The following table contains calculated values of the density and band gap for 19 crystals of space group C2 that contain nitrogen. The calculations were performed in VASP with PBE. It should be kept in mind that the mean atomic mass follows from the composition and was not calculated.

<table>
<tr><th>crystal</th><th>density (g/cm³)</th><th>mean atomic mass (u)</th><th>band gap (eV)</th></tr>
<tr><td>Sc3B5N8</td><td>3.038</td><td>18.81</td><td>2.49</td></tr>
<tr><td>Sc3AlGa2B2N8</td><td>4.246</td><td>27.19</td><td>2.44</td></tr>
<tr><td>Al2Ga2As3N</td><td>4.548</td><td>54.02</td><td>0.35</td></tr>
<tr><td>Y2Sc3AlN6</td><td>4.782</td><td>35.31</td><td>0.49</td></tr>
<tr><td>Zr3Si2GeN8</td><td>4.916</td><td>36.75</td><td>1.67</td></tr>
<tr><td>YSc2Al2InN6</td><td>5.232</td><td>35.97</td><td>1.50</td></tr>
<tr><td>MgZn3Si2Sn2N8</td><td>5.322</td><td>39.13</td><td>1.38</td></tr>
<tr><td>YSc2AlGaInN6</td><td>5.643</td><td>39.53</td><td>1.69</td></tr>
<tr><td>SiGe3Sn2N8</td><td>5.673</td><td>42.53</td><td>1.08</td></tr>
<tr><td>Sc2GaInN4</td><td>5.947</td><td>41.31</td><td>1.24</td></tr>
<tr><td>YSc2Ga2InN6</td><td>6.041</td><td>43.09</td><td>1.70</td></tr>
<tr><td>YScIn2N4</td><td>6.629</td><td>52.44</td><td>0.80</td></tr>
<tr><td>ZrHfTi2Cr2N6</td><td>7.471</td><td>46.12</td><td>0.00</td></tr>
<tr><td>Zr2HfTiN4</td><td>8.434</td><td>58.10</td><td>0.00</td></tr>
<tr><td>Ta2Nb4CN2</td><td>10.428</td><td>85.95</td><td>0.00</td></tr>
<tr><td>Ta3Nb3PN5</td><td>10.799</td><td>76.88</td><td>0.00</td></tr>
<tr><td>ZrHf2CN2</td><td>11.140</td><td>81.37</td><td>0.00</td></tr>
<tr><td>Ta4Nb2CN2</td><td>12.825</td><td>105.52</td><td>0.00</td></tr>
<tr><td>ZrHf3Ta2N6</td><td>13.022</td><td>89.39</td><td>0.00</td></tr>
</table>

The mean atomic mass is nearly the same for Y2Sc3AlN6 and YSc2Al2InN6 (35.31 u and 35.97 u), but their band gaps differ clearly, at 0.49 eV and 1.50 eV. The band gap tends to decrease as the mean atomic mass increases. Crystals whose mean atomic mass is higher mostly show a smaller band gap. One exception is YSc2Ga2InN6, compared with Y2Sc3AlN6. Although the mean atomic mass of YSc2Ga2InN6 is higher (43.09 u against 35.31 u), its band gap (1.70 eV) is larger than that of Y2Sc3AlN6 (0.49 eV). Averaged over the 8 crystals that contain scandium, the band gap is 1.54 eV. For the others, the average is 0.41 eV.